### Crystals that contain gallium and their calculated maximum zone-centre phonon frequency without LO shift, volume per atom, density and minimum optical phonon frequency

This table contains the maximum zone-centre phonon frequency without LO shift, volume per atom, density and minimum optical phonon frequency of 11 crystals that contain gallium. All values were obtained from calculations with PET-OMat-S in UPET.

| crystal | max. phonon at Γ, no LO shift (cm⁻¹) | volume per atom (Å³) | density (g/cm³) | min. optical phonon at Γ (cm⁻¹) |
|---|---|---|---|---|
| GaIn2As2N (Imm2) | 471 | 22.4 | 5.73 | 46.3 |
| YSc2GaN4 (Pmmm) | 597 | 12.0 | 5.28 | −136.4 |
| NbGaBi (Cc) | 234 | 22.1 | 9.31 | 47.3 |
| YGa2N3 (P2_1/m) | 713 | 13.4 | 5.59 | −95.4 |
| AlGa7P8 (P-4m2) | 451 | 20.9 | 3.79 | 54.2 |
| Al4GaSb5 (R3m) | 321 | 30.2 | 4.33 | 34.8 |
| AlGaIn4N6 (P3m1) | 727 | 14.4 | 6.14 | 52.5 |
| YGaN2 (Pmc2_1) | 625 | 14.8 | 5.25 | 86.8 |
| GaIn2SbN4 (Cm) | 585 | 15.5 | 6.38 | 49.3 |
| NaGa4 (I4/mmm) | 224 | 20.8 | 4.82 | 52.2 |
| MgGaInO4 (Imma) | 609 | 12.1 | 5.37 | 92.3 |

- As a general tendency, rather than a rule, the crystals with a larger volume per atom are those with a lower maximum zone-centre phonon frequency without LO shift.
- Compared with NaGa4, GaIn2As2N has the larger volume per atom (22.4 Å³ against 20.8 Å³) and nevertheless the higher maximum zone-centre phonon frequency without LO shift (471 cm⁻¹ against 224 cm⁻¹), contrary to the tendency.
- The highest maximum zone-centre phonon frequency without LO shift in the table belongs to AlGaIn4N6, at 727 cm⁻¹, while the lowest is that of NaGa4, at 224 cm⁻¹.

The negative entries in the table below are to be read as imaginary frequencies, which show that the structure, as given, is not dynamically stable.